# Table of mean nearest-neighbour distance and surface energy for films that contain antimony

Calculated mean nearest-neighbour distance and surface energy of 14 films that contain antimony. Method PET-MAD-S 1.6, program UPET 0.3.1.

| crystal | crystal structure | film | mean nearest-neighbour distance (Å) | surface energy (J/m²) |
|---|---|---|---|---|
| LaSbTe(100) | P4/nmm | 10.9 Å | 3.15 | 0.86 |
| CdSb4(010) | P2_1/c | 12.1 Å | 2.84 | 0.42 |
| InSb(110) | zinc blende | 9.2 Å | 2.82 | 0.46 |
| GaSb(100) | I-4m2 | 13.6 Å | 2.81 | 0.44 |
| GaIn3Sb4(010) | Cm | 11.5 Å | 2.73 | 0.47 |
| Ga2InSb3(11-20) | P3m1 | 8.8 Å | 2.67 | 0.49 |
| GaIn2Sb2As(11-20) | P3m1 | 9.0 Å | 2.63 | 0.49 |
| AlGa2Sb2As(100) | Imm2 | 8.6 Å | 2.55 | 0.63 |
| AlGaSbAs(11-20) | R3m | 10.6 Å | 2.49 | 0.65 |
| Ga2SbAs(11-20) | R3m | 4.2 Å | 2.47 | 0.48 |
| In2BSb3(100) | Imm2 | 6.3 Å | 2.46 | 0.49 |
| AlGa2SbP2(11-20) | P3m1 | 6.1 Å | 2.39 | 0.73 |
| BSb(110) | zinc blende | 7.5 Å | 2.23 | 1.38 |
| GaBSbN(11-20) | P3m1 | 6.9 Å | 1.78 | 0.18 |

Mean nearest-neighbour distance is largest for LaSbTe(100) (3.15 Å) and smallest for GaBSbN(11-20) (1.78 Å). Here, knowing mean nearest-neighbour distance says little about surface energy.